## Computed lattice thermal conductivity at 300 K and mean nearest-neighbour distance of selected crystals that contain arsenic

Values of lattice thermal conductivity at 300 K and mean nearest-neighbour distance were computed with PET-MAD-S 1.6 in UPET 0.3.1 for 6 crystals that contain arsenic. They are listed below. The mean atomic mass is not a result of the calculations. It follows directly from the chemical formula.

| crystal | structure | lattice thermal conductivity at 300 K (W/(m K)) | mean nearest-neighbour distance (Å) | mean atomic mass (u) |
|---|---|---|---|---|
| AlBAs2 | R3m | 85.5 | 2.1849 | 46.91 |
| Ga3AlAs4 | Amm2 | 31.5 | 2.4556 | 66.98 |
| Al3SbAsP | P3m1 | 31.4 | 2.4558 | 51.43 |
| AlGa4As2P3 | R3m | 28.6 | 2.3829 | 54.86 |
| Ga4SbAs3 | Amm2 | 24.6 | 2.4800 | 78.18 |
| NaMgAs | P4/nmm | 2.3 | 2.7695 | 40.74 |

Crystals with a higher lattice thermal conductivity at 300 K mostly have a smaller mean nearest-neighbour distance. This does not hold for Ga3AlAs4 and AlGa4As2P3: Ga3AlAs4 has the higher lattice thermal conductivity at 300 K of the two, 31.5 W/(m K) compared with 28.6 W/(m K), while its mean nearest-neighbour distance of 2.4556 Å is larger than the 2.3829 Å of AlGa4As2P3. The mean nearest-neighbour distance ranges from 2.1849 Å for AlBAs2 to 2.7695 Å for NaMgAs.